# Crystals that contain tin, calculated shear modulus and elastic constant C13

The table below lists shear modulus and elastic constant C13 for 16 crystals that contain tin, calculated with PBE+D3(BJ) in GPAW.

```json
[
  {"crystal": "Mo3SnS8", "structure": "P-6m2", "shear modulus (GPa)": 32.5, "C13 (GPa)": 11.4},
  {"crystal": "PtSn2S6", "structure": "P-3m1", "shear modulus (GPa)": 27.2, "C13 (GPa)": 20.5},
  {"crystal": "TaSnSe4", "structure": "P-3m1", "shear modulus (GPa)": 26.0, "C13 (GPa)": 14.5},
  {"crystal": "HfSnS4", "structure": "P-3m1", "shear modulus (GPa)": 25.6, "C13 (GPa)": 10.6},
  {"crystal": "TiSn2SeS5", "structure": "P3m1", "shear modulus (GPa)": 25.0, "C13 (GPa)": 14.0},
  {"crystal": "HfSnSe3S", "structure": "P3m1", "shear modulus (GPa)": 23.8, "C13 (GPa)": 11.8},
  {"crystal": "Pt2SnS6", "structure": "P-31m", "shear modulus (GPa)": 23.6, "C13 (GPa)": 18.9},
  {"crystal": "MgSnO2", "structure": "I4mm", "shear modulus (GPa)": 23.1, "C13 (GPa)": 31.4},
  {"crystal": "Sn2SeS3", "structure": "P3m1", "shear modulus (GPa)": 22.7, "C13 (GPa)": 15.0},
  {"crystal": "HfSnSe4", "structure": "P-3m1", "shear modulus (GPa)": 22.5, "C13 (GPa)": 11.5},
  {"crystal": "ZrSnSe4", "structure": "P-3m1", "shear modulus (GPa)": 22.5, "C13 (GPa)": 12.4},
  {"crystal": "SnSe2", "structure": "CdI2 type", "shear modulus (GPa)": 20.1, "C13 (GPa)": 18.2},
  {"crystal": "TiSnSe4", "structure": "P3m1", "shear modulus (GPa)": 19.1, "C13 (GPa)": 14.0},
  {"crystal": "GeSnSe4", "structure": "P-3m1", "shear modulus (GPa)": 18.7, "C13 (GPa)": 22.6},
  {"crystal": "ZrSnTe4", "structure": "P-3m1", "shear modulus (GPa)": 14.6, "C13 (GPa)": 18.9},
  {"crystal": "SnPbI6", "structure": "R3", "shear modulus (GPa)": 5.6, "C13 (GPa)": 7.9}
]
```

MgSnO2 has the highest elastic constant C13, 31.4 GPa, and SnPbI6 the lowest, 7.9 GPa. Elastic constant C13 does not follow shear modulus in any clear way across this table.